Calculated values of the birefringence, maximum zone-centre phonon frequency without LO shift and electronic permittivity are given below for 14 crystals of space group P-4m2. They were obtained with PBEsol, using VASP.

\begin{tabular}{lrrr}
\hline
crystal & birefringence, extraordinary less ordinary index & max. phonon at Γ, no LO shift (cm⁻¹) & electronic relative permittivity \\
\hline
LuNbO4 & -0.403 & 655.51 & 6.59 \\
NbAlO4 & -0.376 & 735.72 & 6.13 \\
ZrTiO4 & -0.318 & 674.83 & 6.96 \\
ScTaO4 & -0.283 & 682.45 & 6.13 \\
ZrHfTi2O8 & -0.149 & 679.87 & 5.51 \\
ZrHf3O8 & -0.110 & 668.56 & 5.25 \\
Hf3SnO8 & -0.089 & 682.35 & 5.17 \\
HfSnO4 & -0.064 & 685.24 & 5.25 \\
Ca4Te3Se & -0.045 & 232.39 & 5.49 \\
ZrHfSn2O8 & 0.010 & 705.99 & 4.20 \\
ScAlGa2N4 & 0.012 & 744.03 & 5.97 \\
ZrHfGe2O8 & 0.017 & 737.80 & 4.32 \\
ZrHfSi2O8 & 0.048 & 866.62 & 4.01 \\
GaBN2 & 0.071 & 934.60 & 5.46 \\
\hline
\end{tabular}

Among the crystals listed, ZrTiO4 has the highest electronic permittivity, at 6.96, whereas the lowest electronic permittivity, 4.01, belongs to ZrHfSi2O8. A tendency is seen for the birefringence to decrease as the electronic permittivity increases: crystals with a higher electronic permittivity mostly show a lower birefringence. An exception is provided by ScAlGa2N4 and ZrHf3O8. The electronic permittivity is higher for ScAlGa2N4, at 5.97 compared with 5.25, yet the birefringence of ScAlGa2N4 is higher, at 0.012 compared with -0.110. When one element is exchanged for its heavier homologue down the group, as in ZrHfSi2O8 4.01, ZrHfGe2O8 4.32, ZrHfSn2O8 4.20, the electronic permittivity does not change in a single direction.